This table lists the ionisation energy, band gap and electron affinity of 6 sheets that contain sulfur, which I calculated with PW91 in Quantum ESPRESSO 7.5. The geometries were relaxed with r2SCAN in a separate step before I ran these calculations.

```
crystal,ionisation energy (eV),band gap (eV),electron affinity (eV)
GeS,5.15,1.7,3.401
SnS,4.81,1.6,3.232
PbS,4.51,1.7,2.776
Zr4TeSe3S4,5.61,0.3,5.281
HfSeS,5.88,0.8,5.102
ZrSeS,5.95,0.6,5.302
```

Averaged over the 3 crystals that contain selenium, the band gap is 0.6 eV. For the rest it is 1.7 eV. The electron affinity and the band gap tend to run against each other: where the electron affinity is larger, the band gap is mostly smaller. Compare GeS with SnS. With 3.401 eV against 3.232 eV, GeS has a larger electron affinity, yet its band gap of 1.7 eV is larger than the 1.6 eV of SnS.